Summary of electron affinity, minimum direct gap and ionisation energy across films with (11-20) faces

I've put the electron affinity, minimum direct gap and ionisation energy of 11 films with (11-20) faces into the table below. The figures come from PBE calculations run in VASP. The crystal structures themselves come from an earlier relaxation with r2SCAN.

```
crystal,crystal structure,film,electron affinity (eV),minimum direct gap (eV),ionisation energy (eV)
BaNa2S2(11-20),P-3m1,13.6 Å,1.9,2.5,4.37
CaCd2P2(11-20),P-3m1,4.3 Å,3.5,1.2,4.65
MgZnO2(11-20),R-3m,7.5 Å,4.0,0.8,4.71
Si3Ge2Sn(11-20),P3m1,"4.0 Å, H-capped",2.9,2.1,4.98
Al2PN(11-20),P3m1,5.2 Å,3.9,1.6,5.36
Zr2HfS6(11-20),P-3m1,7.0 Å,4.7,1.2,5.82
CdSe(11-20),wurtzite,6.4 Å,4.1,1.8,5.83
CdZnS2(11-20),R3m,11.8 Å,4.1,1.8,5.96
MgCdSeS(11-20),P3m1,6.3 Å,3.7,2.4,6.12
ScAlO3(11-20),R3c,5.1 Å,2.8,3.6,6.39
KClO3(11-20),R3m,5.7 Å,1.1,5.7,6.59
```

The minimum direct gap is largest for KClO3(11-20), at 5.7 eV, and smallest for MgZnO2(11-20), at 0.8 eV. Broadly, the larger the electron affinity, the smaller the minimum direct gap, though the rule is not strict. CdSe(11-20) goes against this: its electron affinity is larger than that of CaCd2P2(11-20) (4.1 eV against 3.5 eV), yet its minimum direct gap is larger (1.8 eV against 1.2 eV).